The distance to the site's neighbours, maximum atomic spin moment and maximum gap near the Fermi level given below for 11 point defects in crystals that contain chlorine were obtained from PBE calculations performed with GPAW.

| crystal | crystal structure | defect | mean distance to neighbours (Å) | max. spin moment of an atom (μB) | max. gap near the Fermi level (eV) |
|---|---|---|---|---|---|
| PbClF | P4/nmm | 12.5% In, −1.5% biaxial strain in the (001) plane | 2.33 | 0.3 | 1.5 |
| Cs2PbCl6 | Fm-3m | Ga-doped, cell of 36 atoms | 2.39 | 0.1 | 2.3 |
| Li3BrCl2 | P3m1 | S-doped, cell of 48 atoms | 2.46 | 0.4 | 4.2 |
| AlCl3 | – | 25% Ge, sheet | 2.49 | 0.2 | 3.4 |
| Li6NiCl8 | Fm-3m | 16.7% Zn | 2.68 | 0.9 | 1.0 |
| BaClF | P4/nmm | 12.5% O | 2.69 | 0.5 | 4.4 |
| Li4BrCl3 | Cmmm | Te-doped, cell of 32 atoms | 2.79 | 0.3 | 3.7 |
| TiCl3 | – | 25% Sn, sheet | 2.80 | 0.7 | 1.1 |
| Rb2CaSnCl6 | R3 | Sr-doped, cell of 30 atoms | 2.93 | 0.3 | 2.0 |
| Na4BrCl3 | Immm | 16.7% Se, −0.75% biaxial strain in the (100) plane | 2.95 | 0.3 | 3.2 |
| NaBiCl2F2 | P4mm | Se-doped, cell of 24 atoms | 3.15 | 0.3 | 1.7 |

For the crystals considered here, knowing the maximum atomic spin moment gives little indication of the maximum gap near the Fermi level. The mean maximum gap near the Fermi level is 3.7 eV for the 3 crystals that contain bromine and 2.2 eV for those that do not.